# Calculated values of minimum direct gaps across crystals that contain oxygen

For 18 crystals that contain oxygen, we report the minimum direct gaps as obtained from calculations with B3PW91, run in VASP 6.6.1. Structural relaxation was done in a separate, earlier step with r2SCAN, and the values here were computed on the resulting structures. Unlike the other columns, the mean atomic mass is not calculated in these runs. It is derived from the formula alone. It should be kept in mind that calculations like these cannot tell whether all of the crystals can be made, and some of them have so far existed only on paper.

| crystal | structure | minimum direct gap (eV) | mean atomic mass (u) |
|---|---|---|---|
| LiAlO2 | I4_1/amd | 8.658 | 16 |
| LiScO2 | I4_1/amd | 5.967 | 21 |
| Ca2SiO4 | I4/mmm | 7.233 | 25 |
| TiO2 | Pbca | 4.057 | 27 |
| Ti2SiGeO8 | I-4m2 | 4.635 | 27 |
| LiGaO2 | I4_1/amd | 5.785 | 27 |
| Zr2SiGeO8 | I-4m2 | 6.988 | 34 |
| Al2CuAgO4 | P-6m2 | 3.972 | 36 |
| Sr2SiO4 | I4/mmm | 6.554 | 38 |
| SiGeSn2O8 | I-4m2 | 3.831 | 39 |
| Sc2CuAgO4 | P-6m2 | 3.967 | 41 |
| BaTiO3 | Amm2 | 4.461 | 47 |
| Ga2CuAgO4 | P-6m2 | 3.302 | 47 |
| Y2CuAgO4 | P-6m2 | 4.407 | 52 |
| Sr2PbO4 | I4/mmm | 3.379 | 64 |
| LaTaO4 | Cmc2_1 | 5.257 | 64 |
| La4TeSO4 | Cmmm | 3.808 | 78 |
| BiSbSeO2 | Cmmm | 2.082 | 88 |

Among the crystals listed, the largest minimum direct gap belongs to LiAlO2 (8.658 eV) and the smallest minimum direct gap to BiSbSeO2 (2.082 eV). In general, the minimum direct gap runs against the mean atomic mass: where the mean atomic mass is higher, the minimum direct gap is usually smaller.

One departure from this trend is LaTaO4: its mean atomic mass of 64 u is higher than that of SiGeSn2O8 (39 u), yet its minimum direct gap, 5.257 eV, is larger than the 3.831 eV of SiGeSn2O8. The mean minimum direct gap is 6.803 eV among the 3 crystals that contain lithium and 4.529 eV among the rest.